Selected crystals of four elements: calculated band gap, effective electron mass and effective hole mass

For each of 11 crystals of four elements, the table gives the band gap, effective electron mass and effective hole mass as calculated with PBEsol+D3 in GPAW.

```
crystal,structure,band gap (eV),electron mass (mₑ),hole mass (mₑ)
LiS2ClO2,Imm2,1.876,1.59,1.345
LiSe2ClO2,Imm2,0.666,1.17,0.984
Al2GaAs2P,P3m1,1.200,0.33,0.197
CaCdSn2O6,R3,1.957,0.26,2.088
Li3Al2GaS6,C2,1.552,0.23,0.434
Li4Mg4BiAs3,P-43m,0.572,0.19,0.226
Al2Ga4As3P3,P1,1.272,0.19,0.248
Al2Ga4As5P,P1,1.081,0.16,0.193
ZnBeSi2As4,I-42m,0.475,0.16,0.189
Li4Mg4Bi3As,P-43m,0.601,0.07,0.143
AlIn2Sb2P,I-4m2,0.329,0.04,0.083
```

No crystal in the table exceeds CaCdSn2O6 in band gap (1.957 eV), and none falls below AlIn2Sb2P (0.329 eV). The table shows a broad positive relation between band gap and effective hole mass: a larger band gap usually accompanies a larger effective hole mass. A deviation: Al2GaAs2P has band gap 1.200 eV and effective hole mass 0.197 mₑ, while LiSe2ClO2 has band gap 0.666 eV and effective hole mass 0.984 mₑ. Although the band gap of Al2GaAs2P is larger, its effective hole mass is smaller. Mean band gap: 1.500 eV for the 3 crystals that contain oxygen, 0.885 eV for the rest.